### A computational survey of density and shear modulus in crystals of space group Immm

Using LAMMPS at the rigid-ion Morse level, we have calculated the density and shear modulus of 16 crystals of space group Immm. The results are collected in the table below.

```
crystal      density (g/cm³)  shear modulus (GPa)
SrCa2O3                 3.76                24.97
BaSr4O5                 5.31                38.19
SrZn2O3                 6.11                59.79
Mg4CoO5                 4.11                99.87
Mg4ZnO5                 4.27               103.09
SiSn3O8                 6.41               114.55
Zr3GeO8                 5.48               115.90
Zr2GeSnO8               5.92               121.05
SiGeSn6O16              6.64               125.32
Ti2GeSnO8               5.43               130.80
SiGe3Sn4O16             6.44               132.18
TiSi2GeO8               4.62               132.38
ZrTiGe2O8               5.42               134.99
Ti2SiGeO8               4.65               139.79
SiGe2SnO8               5.93               140.05
Si3GeO8                 4.57               147.95
```

Across the table, the shear modulus spans from 24.97 GPa in SrCa2O3 up to 147.95 GPa in Si3GeO8. The data provide no clear evidence of a correlation between the density and the shear modulus.